# Calculated elastic constant C12, transverse speed of sound and elastic constant C44 of crystals that contain silicon

The elastic constant C12, transverse speed of sound and elastic constant C44 of 14 crystals that contain silicon are listed below. They were computed with LAMMPS, using rigid-ion Morse. The mean atomic mass in the table was not calculated. It is taken from the formula.

| crystal | structure | mean atomic mass (u) | C12 (GPa) | transverse speed of sound (km/s) | C44 (GPa) |
|---|---|---|---|---|---|
| TiSiO4 | I-4m2 | 23 | 208.95 | 4.839 | 113 |
| TiSiO4 | F-43m | 23 | 96.51 | 4.211 | 53 |
| Mg2ZrSiO6 | R3 | 26 | 143.64 | 4.217 | 52 |
| Mn2SiO4 | spinel | 29 | 96.16 | 4.218 | 80 |
| TiSi2SnO8 | I-4m2 | 29 | 200.50 | 4.287 | 89 |
| Mg3ZnSi2Sn2O12 | R3 | 31 | 138.98 | 3.745 | 46 |
| TiNi4SiO8 | F-43m | 31 | 134.66 | 4.129 | 106 |
| Zr2TiSiO8 | I-4m2 | 32 | 152.28 | 4.256 | 57 |
| Zr2TiSiO8 | I-4 | 32 | 222.43 | 4.521 | 79 |
| ZrSi2SnO8 | I-4m2 | 33 | 127.16 | 4.506 | 82 |
| Zn4SiGeO8 | I-4 | 35 | 109.49 | 2.884 | 69 |
| SnSiO4 | P-42_1m | 35 | 169.13 | 4.591 | 95 |
| Zn2SiSnO6 | R-3 | 37 | 117.71 | 2.727 | 40 |
| SiGeSn2O8 | P-4m2 | 39 | 64.03 | 2.818 | 34 |

The elastic constant C44 and the transverse speed of sound tend to rise together. Where the elastic constant C44 is higher, the transverse speed of sound is mostly higher too. TiNi4SiO8 and Zr2TiSiO8 (I-4) go against this tendency. The elastic constant C44 of TiNi4SiO8 is higher, 106 GPa against 79 GPa. Yet its transverse speed of sound is lower, 4.129 km/s against 4.521 km/s. The elastic constant C44 ranges from 34 GPa for SiGeSn2O8 to 113 GPa for TiSiO4 (I-4m2). Among the crystals, 3 contain zinc. Their mean elastic constant C44 is 52 GPa, against 76 GPa for the rest.